**Results for films with (11-20) faces: electron affinity and ionisation energy**

This table gives calculated values, not measured ones: the electron affinity and ionisation energy of 8 films with (11-20) faces, obtained with HSE06@PBE in GPAW. A relaxation with PBEsol precedes these calculations and supplies the crystal structures.

| crystal | crystal structure | film | electron affinity (eV) | ionisation energy (eV) |
|---|---|---|---|---|
| GeS(11-20) | R3m | 9.4 Å | 3.80 | 4.951 |
| Ca2SbCl(11-20) | P3m1 | 6.9 Å | 2.53 | 4.183 |
| Al4Ga2Sb3P3(11-20) | – | 9 Å, P at the surface | 4.13 | 5.343 |
| SiSn(11-20) | P3m1 | 4.2 Å, H-capped | 2.72 | 5.331 |
| HfSiC2(11-20) | R3m | 9.8 Å | 2.63 | 4.141 |
| Na3LiS4(11-20) | P-6m2 | 8.6 Å | 2.42 | 4.796 |
| CsBiF6(11-20) | R-3 | 8.0 Å | 5.98 | 11.549 |
| GaP(11-20) | wurtzite | 15.3 Å | 3.63 | 5.705 |

A larger electron affinity tends to go with a higher ionisation energy in this table. The tendency does not hold between HfSiC2(11-20) and Na3LiS4(11-20): the electron affinity is 2.63 eV for HfSiC2(11-20) and 2.42 eV for Na3LiS4(11-20), but the ionisation energy is 4.141 eV for HfSiC2(11-20) and 4.796 eV for Na3LiS4(11-20), so HfSiC2(11-20) has the lower ionisation energy. The largest electron affinity belongs to CsBiF6(11-20) (5.98 eV), the smallest to Na3LiS4(11-20) (2.42 eV).